This table holds maximum atomic spin moment and mean nearest-neighbour distance for 8 films with (110) faces that contain nickel. The calculations used WC as implemented in SIESTA.

```
crystal        crystal structure                     film  max. spin moment of an atom (μB)  mean nearest-neighbour distance (Å)
NiCu(110)                 P4/mmm                    3.5 Å                               0.5                                2.389
Cd3Ni2O5(110)                  –   9 Å, Ni at the surface                               0.8                                1.991
AlFe2Ni3(110)                  –  10 Å, Al at the surface                               2.5                                2.464
Fe2Ni3Ru(110)                  –  10 Å, Ru at the surface                               2.6                                2.451
FeNi(110)                      –  10 Å, Fe at the surface                               3.0                                2.449
MnFe2Ni3(110)                  –  10 Å, Mn at the surface                               3.8                                2.450
MnFeNi(110)                    –   8 Å, Fe at the surface                               3.9                                2.431
MnNi2(110)                     –   8 Å, Ni at the surface                               4.1                                2.390
```

Across the table, the maximum atomic spin moment ranges from 0.5 μB for NiCu(110) to 4.1 μB for MnNi2(110). Sorted by mean nearest-neighbour distance, the crystals show no clear pattern in maximum atomic spin moment. For the 3 crystals that contain manganese, the maximum atomic spin moment averages 3.9 μB. The remaining crystals average 1.9 μB.